Crystals that contain thulium: formation energy and volume per atom

Listed below are 17 crystals that contain thulium together with their formation energy and volume per atom, as calculated in VASP 6.6.1 at the PBE level. Bear in mind that the mean atomic mass is a property of the formula alone and not an output of the calculations.

| crystal | structure | formation energy (eV/atom) | mean atomic mass (u) | volume per atom (Å³) |
|---|---|---|---|---|
| TmGaCo | Pnma | −0.50 | 99.20 | 17.1 |
| TmFeSi3 | Cmmm | −0.54 | 61.81 | 16.3 |
| Tm5Mn2In4 | Pbam | −0.26 | 128.53 | 23.6 |
| Tm2Co2RuSi5 | Ibam | −0.78 | 69.72 | 15.1 |
| Tm2CoGe2 | C2/m | −0.75 | 108.41 | 19.1 |
| Tm3Co2Ni2C7 | Cmcm | 0.18 | 59.01 | 9.9 |
| TmMnCu12 | Fm-3c | 0.00 | 70.46 | 13.8 |
| TmFeGe | Pmc2_1 | −0.52 | 99.13 | 17.9 |
| Tm2Al9Co3 | Cmcm | −0.56 | 54.11 | 15.6 |
| Tm2Co3Si5 | Ibam | −0.77 | 65.51 | 14.6 |
| TmAl8Ni4 | I4/mmm | −0.59 | 47.66 | 14.3 |
| Tm3YGa6Co2 | P6_3/mmc | −0.59 | 94.33 | 19.0 |
| Tm2Cr15Co2 | R-3m | 0.23 | 65.04 | 13.3 |
| Tm5Co2As | Amm2 | −0.44 | 129.68 | 22.1 |
| TmMn6S8 | P1 | −1.01 | 50.34 | 15.8 |
| Tm2Mn4NiB4 | C2/m | −0.32 | 59.96 | 12.3 |
| Tm2In16Co7 | Cmmm | −0.04 | 103.50 | 20.2 |

For the volume per atom, the extremes are Tm5Mn2In4 (23.6 Å³) and Tm3Co2Ni2C7 (9.9 Å³), the former being the largest and the latter the smallest. As a general trend, a crystal with a higher mean atomic mass tends to have a larger volume per atom too.

Compare TmMnCu12 with TmMn6S8. The mean atomic mass is 70.46 u for TmMnCu12 and 50.34 u for TmMn6S8, so TmMnCu12 has the higher mean atomic mass, but its volume per atom is smaller: 13.8 Å³ against 15.8 Å³. Tm2Cr15Co2 also departs from the pattern when set against Tm2Al9Co3: its mean atomic mass is higher (65.04 u against 54.11 u), yet its volume per atom is smaller (13.3 Å³ against 15.6 Å³). Averaged over the 3 crystals that contain nickel, the volume per atom is 12.2 Å³. For the remaining crystals it is 17.4 Å³.